GPAW calculations at the PBE level gave the minimum direct gap, electron affinity and ionisation energy of 7 films with (11-20) faces shown in the table.

```
crystal              crystal structure                    film  minimum direct gap (eV)  electron affinity (eV)  ionisation energy (eV)
LuYO3(11-20)                      P3m1                   5.5 Å                    2.318                    1.75                    3.91
ScAlN2(11-20)                     P3m1                   5.0 Å                    1.748                    2.56                    4.24
SiGe(11-20)                       P3m1         8.0 Å, H-capped                    1.216                    3.41                    4.63
Al2Ga2BiSbP2(11-20)                  –  8 Å, Bi at the surface                    1.104                    3.53                    4.63
In6BiSb3As2(11-20)                   –  7 Å, As at the surface                    0.474                    4.34                    4.72
LiGaS2(11-20)                      R3m                   3.6 Å                    3.257                    3.32                    6.57
Y2Al2SO5(11-20)                      –  11 Å, S at the surface                    3.322                    4.20                    7.42
```

For most crystals in the table, a higher ionisation energy corresponds to a larger electron affinity. LiGaS2(11-20) has a higher ionisation energy than Al2Ga2BiSbP2(11-20) (6.57 eV against 4.63 eV), but its electron affinity is smaller (3.32 eV against 3.53 eV). Of all crystals in the table, In6BiSb3As2(11-20) has the largest electron affinity, at 4.34 eV. LuYO3(11-20) has the smallest, at 1.75 eV.